## Films with (110) faces: calculated electron affinity, minimum direct gap and mean nearest-neighbour distance

The table below lists the electron affinity, minimum direct gap and mean nearest-neighbour distance of 14 films with (110) faces, all calculated with r2SCAN+D4 in the unnamed code.

```
crystal        crystal structure                     film  electron affinity (eV)  minimum direct gap (eV)  mean nearest-neighbour distance (Å)
CdSiBi2(110)               I-42d                   11.5 Å                     4.1                     0.49                                2.717
GaSb(110)            zinc blende                   11.0 Å                     4.0                     1.09                                2.631
BP(110)              zinc blende                   11.3 Å                     5.3                     1.39                                1.929
Cu2SiS3(110)              Cmc2_1                    5.4 Å                     4.6                     1.31                                2.141
AgGaS2(110)                I-42d                    4.1 Å                     3.6                     3.06                                2.266
Cs5I2Cl3(110)                  –   14 Å, I at the surface                     1.5                     3.84                                3.538
ZnTe(110)            zinc blende                   13.1 Å                     3.2                     2.19                                2.602
Mg3ZnO4(110)              P4/mmm                    4.2 Å                     2.1                     3.43                                2.095
MgF2(110)                 rutile                    9.8 Å                     2.4                     6.88                                1.941
CdTe(110)            zinc blende                   11.7 Å                     3.8                     1.75                                2.791
MgO(110)               rock salt                    6.0 Å                     2.3                     2.61                                1.991
ZnCdO2(110)               P4/mmm                    9.0 Å                     4.3                     2.00                                2.160
BeTe(110)            zinc blende                   17.8 Å                     3.4                     2.51                                2.415
CsCl(110)                      –  14 Å, Cl at the surface                     0.5                     5.18                                3.523
```

As a rule, though not without exceptions, a larger electron affinity goes together with a smaller minimum direct gap in this table. One exception is BP(110) compared with CdSiBi2(110). Its electron affinity of 5.3 eV exceeds the 4.1 eV of CdSiBi2(110), while its minimum direct gap of 1.39 eV is larger than the 0.49 eV of CdSiBi2(110). The electron affinity is largest for BP(110), at 5.3 eV, and smallest for CsCl(110), at 0.5 eV.